# Defect formation energy, maximum shift of a host atom and outward shift of the neighbours in lead vacancies in crystals that contain lead

For 18 lead vacancies in crystals that contain lead, we calculated the defect formation energy, maximum shift of a host atom and outward shift of the neighbours with PET-OMAD-S, using UPET. The results are collected in the table that follows.

```
crystal,crystal structure,defect,defect formation energy (eV),max. shift of a host atom (Å),mean outward shift of neighbours (Å)
Ge7Pb,P3m1,"Pb vacancy, cell of 31 atoms",0.33,0.80,-0.673
LiPb,CsCl type,"Pb vacancy, cell of 31 atoms",0.65,0.16,-0.156
Li2InPb,P4/mmm,"Pb vacancy, cell of 31 atoms",0.79,0.11,-0.065
PdPb2,I4/mcm,"Pb vacancy, cell of 23 atoms",0.91,0.27,-0.033
SnPbTeSe,R3m,"Pb vacancy, cell of 27 atoms",1.06,0.17,0.037
Li3Pb,Fm-3m,"Pb vacancy, cell of 31 atoms",1.19,0.22,0.018
SnPb4Te3Se2,R3m,"Pb vacancy (site 2 of 4), cell of 29 atoms",1.23,0.12,0.110
SnPbSeS,Pmm2,"Pb vacancy, cell of 31 atoms",1.23,0.13,-0.025
SiGe2Pb,Cm,"Pb vacancy (site 2 of 2), cell of 31 atoms",1.36,0.80,-0.580
SnPb3Se4,Pm-3m,"Pb vacancy, cell of 31 atoms",1.53,0.09,-0.004
Pb2TeSe,P4mm,"Pb vacancy (next to 4 Se and 2 Te), cell of 31 atoms",1.60,0.30,0.049
CdPb5Te6,C2/m,"Pb vacancy (site 1 of 3), cell of 23 atoms",1.64,0.25,-0.054
Pb5SeS4,R-3m,"Pb vacancy (site 1 of 3), cell of 29 atoms",1.76,0.13,0.074
Pb2SeS,R-3m,"Pb vacancy, cell of 27 atoms",1.76,0.17,0.115
SnPb6Se7,I4/mmm,"Pb vacancy (site 2 of 3), cell of 27 atoms",2.02,0.39,0.018
SnPbO3,cubic perovskite,"Pb vacancy, cell of 39 atoms",3.52,0.14,0.142
TiSnPb2O6,P4mm,"Pb vacancy, cell of 39 atoms",3.95,0.16,0.120
WMoPb2O8,I-4,"Pb vacancy (site 2 of 2), cell of 23 atoms",5.10,0.80,0.252
```

Crystals with a larger outward shift of the neighbours tend to have a higher defect formation energy as well. One exception is the Pb vacancy in SnPbTeSe. Its outward shift of the neighbours of 0.037 Å is larger than the −0.054 Å of the Pb vacancy in CdPb5Te6, but its defect formation energy, at 1.06 eV, is lower than that of the Pb vacancy in CdPb5Te6, at 1.64 eV. The defects are neutral, and the energies listed assume that atoms are exchanged with the pure elements.